**Calculated elastic constant C33 and estimated Vickers hardness: crystals that contain nitrogen**

Here 8 crystals that contain nitrogen are listed with elastic constant C33 and estimated Vickers hardness. These values were calculated in SevenNet with SevenNet-l3i5.

```
crystal         C33 (GPa)  estimated Vickers hardness (GPa)
In3AsN2 (P3m1)        156                              3.81
Sn3N4 (P6_3/m)        225                              5.44
GaIn5N6 (R3)          232                              8.35
GaIn3N4 (P3m1)        243                              8.38
GaInN2 (P3m1)         273                              9.66
AlBN2 (R3m)           636                             14.95
Al5GaN6 (R3)          356                             16.79
B4P3N (P6_3mc)        480                             18.66
```

The elastic constant C33 is highest for AlBN2 (636 GPa). It is lowest for In3AsN2 (156 GPa). Crystals with a higher estimated Vickers hardness mostly have a higher elastic constant C33 as well. The rule has exceptions.

The tendency fails for Al5GaN6 and AlBN2. The estimated Vickers hardness is 16.79 GPa for Al5GaN6 and 14.95 GPa for AlBN2. The elastic constant C33 is 356 GPa for Al5GaN6 and 636 GPa for AlBN2, so that of Al5GaN6 is lower. Split the table by whether the crystals contain indium. The 4 that do have a mean elastic constant C33 of 226 GPa. The others have a mean of 424 GPa.